### Table of maximum shift of a host atom and outward shift of the neighbours, point defects in crystals that contain bismuth

The table gives maximum shift of a host atom and outward shift of the neighbours of 11 point defects in crystals that contain bismuth. These are calculated values, obtained with PBE in VASP.

| crystal | crystal structure | defect | max. shift of a host atom (Å) | mean outward shift of neighbours (Å) |
|---|---|---|---|---|
| BiSb3Te3Se3 | – | Se-on-Te antisite (site 3 of 3), sheet, cell of 20 atoms | 0.052 | -0.03 |
| BiSb7 | R3m | Sb vacancy (site 1 of 3), cell of 31 atoms | 0.617 | -0.35 |
| LuScBiSb | R3m | Lu vacancy, cell of 27 atoms | 0.105 | -0.06 |
| TlBi2 | P6/mmm | Bi-on-Tl antisite, cell of 36 atoms | 0.030 | -0.02 |
| Bi3Sb5 | R3m | Sb-on-Bi antisite, cell of 32 atoms | 0.071 | -0.07 |
| Bi3SbTe6 | – | Sb-on-Bi antisite (site 2 of 3), sheet, cell of 20 atoms | 0.085 | -0.06 |
| InAu2BiSb2 | R3m | Au vacancy (8-fold site), cell of 23 atoms | 0.487 | -0.18 |
| BiSbAs2O10 | P-1 | O vacancy (site 2 of 5), cell of 27 atoms | 0.215 | -0.19 |
| TlBiS2 | R-3m | S-on-Bi antisite, cell of 28 atoms | 0.484 | -0.14 |
| Bi2TeSe2 | – | Te vacancy, sheet, cell of 34 atoms | 0.151 | -0.10 |
| Bi7AsSe4 | P3m1 | As-on-Bi antisite (site 2 of 7), cell of 36 atoms | 0.101 | -0.06 |

The Sb vacancy in BiSb7 has the largest maximum shift of a host atom in the table, at 0.617 Å. The Bi-on-Tl antisite in TlBi2 has the smallest, at 0.030 Å. Sorting by outward shift of the neighbours roughly reverses the order by maximum shift of a host atom. A larger outward shift of the neighbours mostly means a smaller maximum shift of a host atom. The Lu vacancy in LuScBiSb and the Sb-on-Bi antisite in Bi3Sb5 go against this. The Lu vacancy in LuScBiSb has the larger outward shift of the neighbours (-0.06 Å against -0.07 Å), yet its maximum shift of a host atom is larger: 0.105 Å against 0.071 Å.